The volume per atom, net spin moment per atom, formation energy and band gap of 6 crystals that contain oxygen were computed at the WC level with SIESTA. The table below gives the results.

| crystal | structure | volume per atom (Å³) | net moment per atom (μB) | formation energy (eV/atom) | band gap (eV) |
|---|---|---|---|---|---|
| Mg2ZnCuO4 | R3m | 9.541 | 0.124 | −1.9097 | 0.000 |
| Sc2FeRuO6 | R3 | 10.827 | 0.375 | −2.4826 | 0.000 |
| Sc3TiO6 | P-62m | 13.947 | 0.054 | −3.2972 | 0.000 |
| BeCo3O4 | I-42m | 9.745 | 1.062 | −1.1937 | 0.000 |
| La6TiVO12 | P-62m | 20.086 | 0.122 | −3.1272 | 0.000 |
| Ca2AgOsO6 | Fm-3m | 13.417 | 0.124 | −1.5813 | 0.000 |

Across the table, the formation energy ranged from −3.2972 eV/atom for Sc3TiO6 to −1.1937 eV/atom for BeCo3O4. A higher formation energy tended to go with a larger net spin moment per atom. An exception appeared between Ca2AgOsO6 and Sc2FeRuO6. The formation energy was −1.5813 eV/atom for Ca2AgOsO6 and −2.4826 eV/atom for Sc2FeRuO6, but the net spin moment per atom was 0.124 μB and 0.375 μB, so the net spin moment per atom of Ca2AgOsO6 was smaller.

The band gaps here came from WC, which usually gives values smaller than those measured. Whether every crystal listed here can be synthesised was not established by the calculations. Some are known only as hypothetical structures.